Zinc-doped crystals: maximum gap near the Fermi level and substitution energy

For 18 zinc-doped crystals we computed the maximum gap near the Fermi level and substitution energy at the PBEsol level in VASP 6.6.1. The results are given in the following table.

| crystal | crystal structure | defect | max. gap near the Fermi level (eV) | substitution energy (eV) |
|---|---|---|---|---|
| CdCu2SnTe4 | I-42m | Zn-doped, cell of 32 atoms | 0.4 | -0.4 |
| AlGaO3 | R3 | Zn-doped, cell of 40 atoms | 3.6 | 5.9 |
| LiH | R-3m | Zn-doped, −2.4% biaxial strain in the (111) plane, cell of 32 atoms | 2.4 | 2.6 |
| GaAlN2 | Cm | Zn-doped, cell of 36 atoms | 2.7 | 4.4 |
| GaAgSeS | P-4 | Zn-doped, cell of 32 atoms | 0.7 | 0.8 |
| Al2AsP | Cm | Zn-doped, −3.6% biaxial strain in the (11-20) plane, cell of 36 atoms | 0.6 | 1.3 |
| Sr2NiWO6 | I4/m | Zn-doped, cell of 40 atoms | 0.8 | -1.4 |
| MgO | rock salt | Zn-doped, cell of 32 atoms | 4.2 | 2.8 |
| Al3GaB2N6 | Cm | Zn-doped, cell of 36 atoms | 3.8 | 4.2 |
| AlInS3 | R32 | Zn-doped, cell of 30 atoms | 1.4 | 2.4 |
| SrLaGaO4 | I4mm | Zn-doped, cell of 35 atoms | 2.7 | 2.9 |
| MgRh2O4 | spinel | Zn-doped, cell of 28 atoms | 0.8 | 2.4 |
| Mg3Te2Se | Imm2 | Zn-doped, cell of 30 atoms | 2.0 | 1.0 |
| LiH2N | I-4 | Zn-doped, cell of 32 atoms | 2.6 | 2.5 |
| AlGaIn2N4 | P2_1 | Zn-doped, cell of 32 atoms | 0.8 | 2.4 |
| K2Ag2SiGeO6 | C2 | Zn-doped, cell of 36 atoms | 1.1 | -0.5 |
| KInTe2 | I4/mcm | Zn-doped, cell of 32 atoms | 1.0 | 0.9 |
| MgCd5TeSe5 | Cm | Zn-doped, cell of 36 atoms | 0.6 | -0.1 |

Of all the crystals listed, Zn-doped AlGaO3 has the highest substitution energy at 5.9 eV, while Zn-doped Sr2NiWO6 has the lowest at -1.4 eV. On the whole, the substitution energy goes up with the maximum gap near the Fermi level: where the maximum gap near the Fermi level is larger, the substitution energy is mostly higher too. One exception is Zn-doped K2Ag2SiGeO6 compared with Zn-doped Al2AsP: Zn-doped K2Ag2SiGeO6 has the larger maximum gap near the Fermi level of the two (1.1 eV against 0.6 eV), yet its substitution energy is lower (-0.5 eV against 1.3 eV). Among the 6 crystals that contain gallium, the mean substitution energy comes to 3.4 eV. The other crystals reach a mean of 1.1 eV. Defect energies are given for neutral defects, with atoms exchanged with the pure elements.